## Elastic constant C11, shear modulus and elastic constant C12 of crystals that contain sulfur

Calculated elastic constant C11, shear modulus and elastic constant C12 for 17 crystals that contain sulfur. Method PBEsol, program unnamed.

| crystal | structure | C11 (GPa) | shear modulus (GPa) | C12 (GPa) |
|---|---|---|---|---|
| TaNbS8 | P422 | 173.7 | 55.53 | 34.63 |
| Mg5ZnS6 | P4/mmm | 153.2 | 54.32 | 43.53 |
| AlGaS3 | R-3 | 169.6 | 40.66 | 76.94 |
| MgBe3SeS3 | R3m | 139.6 | 37.18 | 45.29 |
| Co2SeS | P-6m2 | 239.0 | 34.26 | 128.77 |
| Sr6GeSN2 | P4/mmm | 102.0 | 32.75 | 21.02 |
| Sr3SeS2 | P-3m1 | 91.4 | 32.65 | 25.84 |
| CaPb3Se2S2 | P4/mmm | 138.3 | 30.88 | 16.03 |
| MgPb2SeS2 | P-3m1 | 94.1 | 30.78 | 41.49 |
| AlGaS5 | I-4 | 73.4 | 28.03 | -15.35 |
| In2NiS4 | spinel | 93.2 | 26.05 | 55.50 |
| FeCu3S4 | P-43m | 85.6 | 22.51 | 24.88 |
| Zn2Hg2TeSe2S | P3m1 | 75.4 | 18.06 | 42.54 |
| CdS | zinc blende | 74.4 | 17.63 | 54.95 |
| BeCd5Se3S3 | P3m1 | 81.5 | 17.49 | 44.59 |
| Cd6SeS5 | P-4m2 | 88.9 | 17.19 | 37.43 |
| CuS | zinc blende | 110.1 | 16.50 | 92.98 |

In most rows a higher elastic constant C11 goes with a higher shear modulus. CuS vs AlGaS5: the elastic constant C11 of CuS is higher (110.1 GPa vs 73.4 GPa), its shear modulus lower (16.50 GPa vs 28.03 GPa). Contrary to the trend. 3 crystals contain cadmium. Their mean shear modulus is 17.44 GPa, against 32.87 GPa for the rest. Range of shear modulus: from 16.50 GPa for CuS to 55.53 GPa for TaNbS8.